## Mean nearest-neighbour distance and minimum direct gap computed for a set of crystals of space group Cm

Below are calculated mean nearest-neighbour distance and minimum direct gap for 18 crystals of space group Cm. The method throughout is PBEsol, and the code is the unnamed code.

| crystal | mean nearest-neighbour distance (Å) | minimum direct gap (eV) |
|---|---|---|
| ZnSiO3 | 1.739 | 1.09 |
| ScGa2BN4 | 1.768 | 2.18 |
| TaNbAl2O8 | 1.863 | 3.92 |
| Sc2AlGaSiO8 | 1.865 | 3.76 |
| HfSiGeN4 | 1.871 | 0.36 |
| Sc2GaInSiO8 | 1.911 | 3.13 |
| Mg5ZnO6 | 2.009 | 2.88 |
| ScInO3 | 2.057 | 2.51 |
| Y2ScAlN4 | 2.141 | 1.10 |
| Al5GaP6 | 2.366 | 1.61 |
| Ga5As4P | 2.413 | 0.67 |
| SiGe7 | 2.428 | 0.19 |
| AlGa4SbAs4 | 2.468 | 0.31 |
| Cd5Se2S3 | 2.543 | 0.72 |
| MgInAgSe3 | 2.567 | 0.19 |
| Ge3TeSeS | 2.615 | 0.33 |
| Al5In3Sb8 | 2.689 | 0.68 |
| ScGe2SbTe5 | 2.810 | 0.56 |

Of all the entries, ScGe2SbTe5 has the largest mean nearest-neighbour distance, at 2.810 Å, and ZnSiO3 has the smallest, at 1.739 Å. Crystals with a larger minimum direct gap tend to have a smaller mean nearest-neighbour distance, though this is a tendency and not a strict rule. For Sc2GaInSiO8 and ZnSiO3 the rule breaks down. The minimum direct gap is 3.13 eV for Sc2GaInSiO8 and 1.09 eV for ZnSiO3, while the mean nearest-neighbour distance is 1.911 Å for Sc2GaInSiO8 and 1.739 Å for ZnSiO3, so the mean nearest-neighbour distance of Sc2GaInSiO8 is larger.